## Calculated formation energies of crystals of three elements

The table below lists the formation energies of 8 crystals of three elements, as calculated with PBEsol in GPAW. Unlike the other columns, the mean atomic mass was not calculated but derived from the formula.

| crystal | structure | formation energy (eV/atom) | mean atomic mass (u) |
|---|---|---|---|
| Sn3Te2Se | P-3m1 | -0.332 | 115.1 |
| CuBiS2 | R-3m | -0.224 | 84.2 |
| Zn4CoO5 | P3m1 | -1.205 | 40.0 |
| TiPtMo6 | Pm-3 | -0.118 | 102.3 |
| Sn2Te6C | C222 | 0.506 | 112.8 |
| Ge2Te6C | C222 | 0.558 | 102.5 |
| YBi3Se4 | Pm-3m | -0.512 | 129.0 |
| Si5Ge2Sn | R3m | 0.086 | 50.5 |

For these crystals, formation energy and mean atomic mass appear to vary independently of each other.